Listed below are 7 crystals of space group Cmcm with their formation energy, band gap and density of states near the Fermi level. All values were calculated with PBE in VASP.

| crystal | formation energy (eV/atom) | band gap (eV) | DOS within 0.2 eV of the Fermi level (states/eV per atom) |
|---|---|---|---|
| ScGe | -0.83 | 0.00 | 0.518 |
| BaSn | -0.70 | 0.00 | 0.406 |
| Zn2InN | 0.21 | 0.00 | 0.234 |
| Li2InN | -0.16 | 0.00 | 0.246 |
| ZrSiH3 | -0.21 | 0.00 | 0.165 |
| Li2NiAs2 | -0.47 | 0.00 | 0.257 |
| RbHgSe | -0.44 | 0.00 | 1.162 |

The density of states near the Fermi level and the formation energy broadly run in opposite directions: the crystals with a higher density of states near the Fermi level mostly have a lower formation energy. Against this tendency, RbHgSe has a higher density of states near the Fermi level than BaSn (1.162 states/eV per atom against 0.406 states/eV per atom) and still a higher formation energy (-0.44 eV/atom against -0.70 eV/atom). The formation energy ranges from -0.83 eV/atom for ScGe to 0.21 eV/atom for Zn2InN. The band gaps given here were obtained with PBE, which usually gives smaller values than measurement.